## Table of Poisson's ratio, density, Debye temperature and shear modulus for crystals that contain tin

For 15 crystals that contain tin, the Poisson's ratio, density, Debye temperature and shear modulus were calculated at the SevenNet-0+D3(BJ) level using SevenNet 0.13.0. The results are collected in the following table. Whether every crystal in the list can be made is not decided by such calculations. Some of them are purely hypothetical.

| crystal | structure | Poisson's ratio | density (g/cm³) | elastic Debye temperature (K) | shear modulus (GPa) |
|---|---|---|---|---|---|
| Si5SnN8 | F-43m | 0.2958 | 4.8 | 874.76 | 145.28 |
| Si6SnC7 | R3m | 0.2702 | 4.0 | 764.28 | 105.14 |
| Ti2SiSnO8 | Cmm2 | 0.2943 | 5.0 | 703.80 | 105.75 |
| Ti2SiSnO8 | Imm2 | 0.3014 | 5.0 | 687.08 | 100.69 |
| SiGeSn2O8 | Pmmm | 0.2930 | 6.1 | 622.97 | 103.07 |
| GeSnO4 | Pmmm | 0.2959 | 6.4 | 574.36 | 94.70 |
| HfSiSn2O8 | C2/m | 0.2959 | 7.1 | 553.60 | 98.22 |
| Hf2SiSnO8 | Cmm2 | 0.3003 | 7.8 | 541.36 | 103.33 |
| Hf2GeSnO8 | Cmm2 | 0.2957 | 8.0 | 502.87 | 94.20 |
| Ca2HfSnO6 | C2/m | 0.2905 | 6.2 | 498.84 | 75.85 |
| LiSn2BiO6 | P4/mmm | 0.2954 | 6.9 | 464.67 | 75.37 |
| NaSn2BiO6 | P4/mmm | 0.2894 | 7.1 | 461.57 | 76.51 |
| Sr2SnPbO6 | C2/m | 0.3280 | 6.9 | 366.40 | 49.19 |
| Cd4SiSnO8 | F-43m | 0.3751 | 6.6 | 338.71 | 37.10 |
| CsSnI3 | cubic perovskite | 0.2960 | 4.5 | 118.52 | 7.41 |

Reading down the shear modulus column, the highest value is that of Si5SnN8, 145.28 GPa, and the lowest value is that of CsSnI3, 7.41 GPa. In general, the higher the shear modulus, the higher the Debye temperature, although the trend is not strict. Compare Hf2SiSnO8 and Ti2SiSnO8 (Imm2): the shear modulus is 103.33 GPa for Hf2SiSnO8 and 100.69 GPa for Ti2SiSnO8 (Imm2), so Hf2SiSnO8 has the higher shear modulus. Its Debye temperature, however, is lower: 541.36 K against 687.08 K.